**Notes on transverse speed of sound and estimated Vickers hardness of crystals that contain phosphorus**

For 13 crystals that contain phosphorus I calculated the transverse speed of sound and estimated Vickers hardness with PET-OMAD-S, using UPET. The results are in the table.

```
crystal,structure,transverse speed of sound (km/s),estimated Vickers hardness (GPa)
BP,zinc blende,6.673,20.15
Ga4B3P7,Cm,4.265,10.80
Al3AsPN,Imm2,3.828,7.20
Al3As2P,Cc,3.377,5.66
Al4As3P,I-42m,3.317,5.64
Al2InAsP2,Imm2,3.072,5.31
Al3Sb2P,Imm2,2.866,4.72
AlGaIn2AsP3,Cm,2.753,5.03
Al4Sb3P,Pmm2,2.747,4.48
Ga3SbAsP,Imm2,2.617,5.30
GaIn5P6,P31m,2.591,4.76
Ga2In2SbP3,Cmm2,2.488,4.59
In6As5P,P3m1,2.199,3.98
```

On the whole, the transverse speed of sound is higher where the estimated Vickers hardness is higher. I note Ga3SbAsP against Al3Sb2P as an exception: the estimated Vickers hardness is 5.30 GPa vs. 4.72 GPa, so the estimated Vickers hardness of Ga3SbAsP is higher, while its transverse speed of sound, 2.617 km/s, is lower than the 2.866 km/s I get for Al3Sb2P. Likewise, GaIn5P6 does not follow the trend when set against Al4Sb3P: with 4.76 GPa its estimated Vickers hardness is higher than the 4.48 GPa of Al4Sb3P, and still its transverse speed of sound is lower (2.591 km/s vs. 2.747 km/s).